Table of point defects in crystals that contain oxygen with computed maximum atomic spin moment and gap between filled and empty levels

The table below lists maximum atomic spin moment and gap between filled and empty levels for 9 point defects in crystals that contain oxygen, all calculated with PBEsol+U in SIESTA 5.4.2. For the structures, we relied on a prior relaxation with PBEsol.

```
crystal     crystal structure                                               defect  max. spin moment of an atom (μB)  gap between filled and empty levels (eV)
BaSrTi2O6                P4mm           Ti vacancy (site 1 of 2), cell of 29 atoms                             0.633                                      0.00
AlFeBi2O6                  R3                           Ru-doped, cell of 40 atoms                             4.125                                      0.00
Ba3ZrHf2O9             P4/mmm                           Fe-doped, cell of 30 atoms                             3.624                                      0.00
CaCdMo2O8                 I-4                           Ta-doped, cell of 24 atoms                             0.132                                      0.00
NiS2O8                     R3                           Cl-doped, cell of 33 atoms                             1.407                                      0.03
ScAlCu2O4                P2/m                     O interstitial, cell of 33 atoms                             0.430                                      0.45
LaYCuAuO4               P-6m2                           Mn-doped, cell of 48 atoms                             4.075                                      0.65
ZnNi3O4                  R-3m  O vacancy (next to 4 Ni and 2 Zn), cell of 31 atoms                             1.617                                      1.75
MgCr2O4              I4_1/amd                           Zn-doped, cell of 28 atoms                             2.752                                      2.40
```

In this table, the maximum atomic spin moment and the gap between filled and empty levels show no clear relation to each other.